Listed below are 10 point defects in crystals that contain hafnium with their density of states near the Fermi level and substitution energy, as obtained from r2SCAN calculations in VASP 6.6.1.

| crystal | crystal structure | defect | DOS within 0.4 eV of the Fermi level (states/eV per atom) | substitution energy (eV) |
|---|---|---|---|---|
| Hf2S | P6_3/mmc | Mo-doped, cell of 24 atoms | 0.52 | 2.1 |
| HfNi2Si2 | I4/mmm | Mn-doped, cell of 25 atoms | 0.51 | 1.1 |
| Hf2Ge | I4/mcm | Ga-doped, cell of 24 atoms | 0.44 | 0.6 |
| ZrHf2CN2 | P3m1 | Ti-doped, cell of 24 atoms | 0.28 | 0.4 |
| HfNbC2 | R-3m | Ti-doped, cell of 28 atoms | 0.28 | -0.6 |
| Hf2SiAs3 | P-4m2 | Ge-doped, cell of 24 atoms | 0.28 | 0.3 |
| HfAl3 | I4/mmm | Ta-doped, cell of 40 atoms | 0.27 | 0.7 |
| Zr2Hf2CN3 | R-3m | Ta-doped, cell of 32 atoms | 0.27 | 1.9 |
| Hf2Ta3NbC6 | Pm | B-doped, cell of 24 atoms | 0.26 | 0.6 |
| ZrHfCN | R3m | Sn-doped, cell of 28 atoms | 0.24 | 6.1 |

When the crystals are ordered by substitution energy, the values of the density of states near the Fermi level show no clear trend. All defects are treated as neutral. Their energies refer to atoms exchanged with the pure elements.